Calculated minimum direct gaps of crystals that contain scandium

Below are the minimum direct gaps of 13 crystals that contain scandium. The values come from HSEsol calculations done in VASP, not from measurement. The crystal structures were relaxed beforehand with PBEsol, a different method from the one used for these values. The column with the mean atomic mass needs no calculation, since the formula fixes it.

| crystal | structure | mean atomic mass (u) | minimum direct gap (eV) |
|---|---|---|---|
| Sc2SiSnO7 | Cm | 32 | 5.798 |
| ScAl2InO6 | R3 | 31 | 5.161 |
| ScAl2GaN4 | Pm | 28 | 4.615 |
| LaScO3 | P2/m | 46 | 4.556 |
| ScAl2Ga3N6 | P31m | 33 | 4.051 |
| Sc2CuAgCl8 | P-4 | 45 | 4.035 |
| ScGa2InO6 | P-3m1 | 40 | 3.918 |
| Sc2Ti2O7 | Fd-3m | 27 | 3.869 |
| ScAlInN3 | P3m1 | 38 | 3.500 |
| CaScTlN2 | R3m | 63 | 2.882 |
| ScPbSe2I | I-4m2 | 107 | 1.610 |
| LuScInN3 | I4mm | 63 | 1.517 |
| Y6ScGaN8 | C2/m | 48 | 1.501 |

In most cases, the crystal with the higher mean atomic mass has the smaller minimum direct gap. An example that does not fit is LaScO3, whose mean atomic mass (46 u) is higher than that of Sc2Ti2O7 (27 u), although its minimum direct gap (4.556 eV) is larger than that of Sc2Ti2O7 (3.869 eV). Sc2SiSnO7 has the largest minimum direct gap in the table, 5.798 eV, and Y6ScGaN8 the smallest, 1.501 eV. If we take only the 5 crystals that contain oxygen, the mean minimum direct gap is 4.660 eV, compared with 2.964 eV for the remaining ones. Whether all of these crystals can be made is not something these calculations answer. Some of them exist only on paper.